SevenNet calculations at the SevenNet-0+D3(BJ) level gave the substitution energy and distance to the site's neighbours of 13 point defects in crystals that contain antimony shown in the table.

\begin{tabular}{lrrrr}
\hline
crystal & crystal structure & defect & substitution energy (eV) & mean distance to neighbours (Å) \\
\hline
Bi3SbTe5Se & P1 & Ti-doped, cell of 30 atoms & -1.290 & 2.7590 \\
Bi2Sb2Te3Se3 & – & Br-doped, sheet, cell of 20 atoms & -0.928 & 3.2247 \\
Sb4Se3S3 & Pm & Cl-doped, cell of 40 atoms & -0.713 & 2.8364 \\
In6SbAs5 & P3m1 & S-doped, cell of 36 atoms & -0.556 & 2.6283 \\
Sb4SeS5 & Cm & Sn-doped, cell of 30 atoms & -0.393 & 2.8502 \\
Al4Ga4Sb5As3 & Cm & Te-doped, cell of 32 atoms & -0.326 & 2.6984 \\
Bi3Sb3Te5Se4 & Cm & I-doped, cell of 30 atoms & -0.238 & 3.2900 \\
BiSb3Te4S2 & R3m & Se-doped, cell of 30 atoms & 0.029 & 2.8962 \\
Al4GaSb5 & Imm2 & Hg-doped, cell of 30 atoms & 0.388 & 2.7837 \\
Al3In2Sb2As3 & R3m & Si-doped, cell of 30 atoms & 0.616 & 2.5240 \\
Sb4Te3Se3 & P-1 & P-doped, cell of 30 atoms & 0.680 & 2.6663 \\
Sb4Te5Se & R3m & P-doped, cell of 40 atoms & 0.856 & 2.7016 \\
SbSeI & P2\_1/c & Te-doped, cell of 36 atoms & 1.106 & 2.9619 \\
\hline
\end{tabular}

Comparing the distance to the site's neighbours with the substitution energy for these crystals gives no clear relation. The substitution energy is highest for Te-doped SbSeI (1.106 eV) and lowest for Ti-doped Bi3SbTe5Se (-1.290 eV).

The defects are neutral, and their energies are for atoms exchanged with the pure elements.